## Table of minimum optical phonon frequency and density for crystals that contain arsenic

Below, 6 crystals that contain arsenic are listed together with their minimum optical phonon frequency and density. All values were obtained from calculations with RPBE+D3 in VASP.

```
crystal          min. optical phonon at Γ (cm⁻¹)  density (g/cm³)
B2SbAs (P-4m2)                               153              5.6
Al2SbAs (P-4m2)                               78              3.9
AlAs (wurtzite)                               69              3.6
Ga2SbAs (P-4m2)                               58              5.3
Al4SbAs3 (P3m1)                               46              3.8
In2SbAs (P-4m2)                               41              5.4
```

In the present data, the minimum optical phonon frequency and the density are not related in any evident way. No steady trend in the density is seen along the series B2SbAs 5.6 g/cm³, Al2SbAs 3.9 g/cm³, Ga2SbAs 5.3 g/cm³, In2SbAs 5.4 g/cm³, in which a single element moves down its group.